Calculated values, PBEsol+U in Quantum ESPRESSO: density and mean nearest-neighbour distance for 12 crystals that contain barium, one row per crystal. I took the mean atomic mass from the formula, not from the calculations.

| crystal | density (g/cm³) | mean nearest-neighbour distance (Å) | mean atomic mass (u) |
|---|---|---|---|
| BaTiO3 (R3m) | 6.110 | 2.0903 | 46.6 |
| BaTiO3 (P4mm) | 6.069 | 2.1344 | 46.6 |
| Ba2TiMnO6 (Fm-3m) | 6.387 | 2.1256 | 47.3 |
| BaSrTiSnO6 (F-43m) | 6.237 | 2.1456 | 48.8 |
| BaMgHfTiO6 (F-43m) | 6.253 | 2.1387 | 48.4 |
| BaSrHfTiO6 (F-43m) | 6.907 | 2.1561 | 54.7 |
| BaSrTi2O6 (P4mm) | 5.648 | 2.1165 | 41.7 |
| BaTiTe3 (P3m1) | 5.754 | 2.9486 | 113.6 |
| BaTiSe3 (P3m1) | 5.315 | 2.7071 | 84.4 |
| Ba2HfTiO6 (Fm-3m) | 7.351 | 2.1744 | 59.7 |
| Ba2HfPbO6 (P4/mmm) | 8.391 | 2.2571 | 75.6 |
| Ba2TiPbO6 (P4/mmm) | 7.356 | 2.1879 | 62.6 |

The mean atomic mass and the mean nearest-neighbour distance tend to rise together in this table, although a few rows break the pattern. One exception is BaTiO3 (R3m): its mean atomic mass is higher than that of BaSrTi2O6 (46.6 u against 41.7 u), yet its mean nearest-neighbour distance is smaller (2.0903 Å against 2.1165 Å). Of all rows, BaTiTe3 shows the largest mean nearest-neighbour distance, at 2.9486 Å. The smallest mean nearest-neighbour distance belongs to BaTiO3 (R3m), at 2.0903 Å.